Table of maximum gap near the Fermi level and maximum atomic spin moment for point defects in crystals that contain aluminium

Here we collect the maximum gap near the Fermi level and maximum atomic spin moment of 6 point defects in crystals that contain aluminium. The values come from calculations with r2SCAN+D3(BJ), run in GPAW 26.7.0. A separate relaxation with PBEsol gave the crystal structures used here.

```
crystal   crystal structure                                                                  defect  max. gap near the Fermi level (eV)  max. spin moment of an atom (μB)
AlGaInN3               P3m1                              In vacancy (site 2 of 2), cell of 35 atoms                                0.33                              0.29
Al2AsP                  R3m  As vacancy, +4.5% biaxial strain in the (0001) plane, cell of 27 atoms                                1.25                              0.07
Al2SeS                    –                                                         7.14% Cd, sheet                                1.57                              0.10
AlH3                   Pnnm                                                                8.33% Ge                                2.07                              0.16
LiAlO2                 R-3m   Pb-doped, −0.75% biaxial strain in the (0001) plane, cell of 28 atoms                                3.25                              0.26
Al3InO6                  R3                                              Cd-doped, cell of 40 atoms                                3.87                              0.09
```

In this table, the maximum gap near the Fermi level of Cd-doped Al3InO6 is the largest, at 3.87 eV. That of the In vacancy in AlGaInN3 is the smallest, at 0.33 eV. There is no clear trend between the maximum atomic spin moment and the maximum gap near the Fermi level among these crystals.